## Crystals of three elements: bulk modulus and minimum optical phonon frequency

We report the bulk modulus and minimum optical phonon frequency of 7 crystals of three elements. The values were obtained from MACE-MPA-0 calculations in MACE.

| crystal | structure | bulk modulus (GPa) | min. optical phonon at Γ (cm⁻¹) |
|---|---|---|---|
| NbAg3S4 | P-43m | 22.18 | 42.00 |
| SiGe3Sn6 | R3m | 47.95 | 24.39 |
| LiGaO2 | R-3m | 125.12 | 213.66 |
| V3InN4 | Pm-3m | 221.31 | −163.64 |
| Re3MoO12 | Pmmm | 206.44 | −69.84 |
| CoNiPd2 | Cm | 176.52 | 100.96 |
| Hf3NbO8 | P4/mmm | 264.91 | −185.53 |

The bulk modulus is highest for Hf3NbO8 and lowest for NbAg3S4. There is a tendency for the bulk modulus to be lower where the minimum optical phonon frequency is higher. The tendency does not hold for LiGaO2 and NbAg3S4. Although LiGaO2 has a higher minimum optical phonon frequency, 213.66 cm⁻¹ compared with 42.00 cm⁻¹, its bulk modulus of 125.12 GPa is higher than the 22.18 GPa of NbAg3S4. The same kind of deviation occurs for CoNiPd2 and SiGe3Sn6. CoNiPd2 shows the higher minimum optical phonon frequency of the two, 100.96 cm⁻¹ compared with 24.39 cm⁻¹. Its bulk modulus is still higher than that of SiGe3Sn6, 176.52 GPa compared with 47.95 GPa. A mean bulk modulus of 198.82 GPa is found for the 3 crystals that contain oxygen, while the other crystals average 116.99 GPa.

The table reports imaginary phonon frequencies with a negative sign. Any such frequency implies that the structure is not stable in this form.